Computed maximum atomic spin moment, maximum gap near the Fermi level and defect formation energy for a set of magnesium vacancies

Calculations with PBEsol in GPAW provide the maximum atomic spin moment, maximum gap near the Fermi level and defect formation energy of 19 magnesium vacancies, which are set out in the table below.

| crystal | crystal structure | defect | max. spin moment of an atom (μB) | max. gap near the Fermi level (eV) | defect formation energy (eV) |
|---|---|---|---|---|---|
| MgSiO3 | Pnma | Mg vacancy, cell of 39 atoms | 0.18 | 5.647 | 8.344 |
| MgSiN2 | P3m1 | Mg vacancy, cell of 35 atoms | 0.21 | 1.064 | 5.508 |
| Mg2NCl | R-3m | Mg vacancy, cell of 27 atoms | 0.16 | 2.397 | 4.821 |
| Mg2SiGeN4 | P2_1 | Mg vacancy (site 2 of 2), cell of 31 atoms | 0.14 | 2.867 | 6.596 |
| CaMgC2O6 | R-3 | Mg vacancy, cell of 39 atoms | 0.10 | 5.068 | 9.208 |
| Mg8SeS7 | P3m1 | Mg vacancy (site 8 of 8), cell of 47 atoms | 0.24 | 2.765 | 6.262 |
| MgZnCdO3 | Cm | Mg vacancy, +1% biaxial strain in the (11-20) plane, cell of 23 atoms | 0.13 | 0.921 | 7.378 |
| Mg2Zn2CdO5 | Cm | Mg vacancy (site 2 of 2), cell of 29 atoms | 0.19 | 1.200 | 8.293 |
| MgAl2O4 | Imma | Mg vacancy, cell of 27 atoms | 0.21 | 4.165 | 8.764 |
| MgF2 | P4_2/mnm | Mg vacancy, −2.4% biaxial strain in the (001) plane, cell of 23 atoms | 0.33 | 7.197 | 12.936 |
| Mg2SiGeO6 | R3 | Mg vacancy (site 1 of 2), cell of 39 atoms | 0.18 | 4.380 | 8.739 |
| Mg3CdF8 | Cmmm | Mg vacancy (site 2 of 2), cell of 23 atoms | 0.27 | 5.176 | 12.478 |
| MgCdSn2O6 | R3 | Mg vacancy, cell of 39 atoms | 0.10 | 1.772 | 9.207 |
| Mg2ZnCdO4 | P3m1 | Mg vacancy (site 2 of 2), cell of 31 atoms | 0.21 | 1.123 | 8.008 |
| MgCdF4 | Cmmm | Mg vacancy, +1.5% biaxial strain in the (010) plane, cell of 23 atoms | 0.18 | 4.280 | 11.866 |
| KMgF3 | cubic perovskite | Mg vacancy, cell of 39 atoms | 0.16 | 7.202 | 12.889 |
| MgSc2O4 | spinel | Mg vacancy, cell of 27 atoms | 0.23 | 3.541 | 9.128 |
| MgCdCl4 | – | Mg vacancy, sheet, cell of 23 atoms | 0.11 | 4.317 | 8.044 |
| Mg3ZnO4 | C2/m | Mg vacancy (site 1 of 2), cell of 31 atoms | 0.14 | 3.300 | 7.532 |

In most cases, a crystal whose defect formation energy is higher than that of another also has the larger maximum gap near the Fermi level of the two, though some pairs depart from this pattern. The comparison between the Mg vacancy in MgCdSn2O6 and the Mg vacancy in MgCdCl4 does not fit this picture. The defect formation energy of the Mg vacancy in MgCdSn2O6 is 9.207 eV, higher than the 8.044 eV of the Mg vacancy in MgCdCl4, but the maximum gap near the Fermi level of the Mg vacancy in MgCdSn2O6 is smaller, at 1.772 eV compared with 4.317 eV. A further exception is found for the Mg vacancy in MgCdF4 and the Mg vacancy in MgSiO3. Of the two, the Mg vacancy in MgCdF4 has the higher defect formation energy (11.866 eV against 8.344 eV), yet its maximum gap near the Fermi level of 4.280 eV is smaller than the 5.647 eV of the Mg vacancy in MgSiO3.

The defects considered here are neutral, and their energies refer to atoms exchanged with the pure elements.